Films that contain cobalt: density of states near the Fermi level and work function

The calculations used vdW-DF-cx as implemented in VASP. They were carried out for 13 films that contain cobalt. The table gives the resulting density of states near the Fermi level and work function. Each crystal structure was first relaxed with PBEsol. The present values were calculated afterwards.

```
crystal          crystal structure                     film  DOS within 0.2 eV of the Fermi level (states/eV per atom)  work function (eV)
V2CoRhGe2(100)              Pmn2_1                    5.6 Å                                                        1.0               4.645
CoSi2(111)                fluorite                    9.2 Å                                                        0.7               5.292
VCoB2(100)                   I-4m2                    7.4 Å                                                        0.7               4.697
FeCo(110)                CsCl type                    9.9 Å                                                        0.7               5.010
FeCo2Ni(110)                P4/mmm                    5.2 Å                                                        1.4               4.890
AlCo(110)                CsCl type                    6.0 Å                                                        0.8               4.946
CoRu(0001)                       –   8 Å, Co at the surface                                                        1.4               4.803
Ta3Co2Mo(110)                 Fmm2                    8.5 Å                                                        1.1               4.505
CoPtSi2(010)                     –  12 Å, Pt at the surface                                                        0.3               4.871
MnCoGe2(100)                  C2/m                    5.5 Å                                                        0.6               4.350
CoNi2Si3(001)                    –   8 Å, Co at the surface                                                        0.4               4.678
CaCo2As2(101)               I4/mmm                   11.0 Å                                                        0.7               4.653
Co2PtIrSi4(010)                  –  12 Å, Ir at the surface                                                        0.4               5.043
```

In this table, the work function does not follow the density of states near the Fermi level in any clear way. Taken together, the 4 crystals that contain silicon average 4.971 eV in work function. The remaining crystals average 4.722 eV. CoSi2(111) has the largest work function of the table, 5.292 eV. MnCoGe2(100) has the smallest, 4.350 eV.